The table below has 9 films that contain palladium in it. The columns are work function and surface energy. None of it is measured. It all comes from PBEsol runs in GPAW 26.7.0.

| crystal | crystal structure | film | work function (eV) | surface energy (J/m²) |
|---|---|---|---|---|
| InPdSn2(11-20) | P-3m1 | 8.9 Å | 4.43 | 0.709 |
| PdIr(11-20) | R-3m | 8.2 Å | 4.96 | 2.577 |
| PdPtBiSb(11-20) | P3m1 | 4.2 Å | 3.92 | 0.622 |
| PdP2(001) | C2/c | 5.0 Å | 5.08 | 1.532 |
| Pd8Mo(110) | I4/mmm | 17.4 Å | 4.95 | 1.767 |
| Zr2ZnPd(110) | P4/mmm | 9.5 Å | 4.30 | 1.789 |
| NiPdBi2(11-20) | P-3m1 | 4.2 Å | 3.90 | 0.681 |
| CdPdO3(010) | Cc | 7.1 Å | 6.23 | 0.509 |
| SrGa2CdPd(100) | P4/nmm | 4.4 Å | 3.14 | 0.909 |

For the surface energy, the two ends are PdIr(11-20) at 2.577 J/m² and CdPdO3(010) at 0.509 J/m². Compare the work function with the surface energy. There's no clear pattern in this table.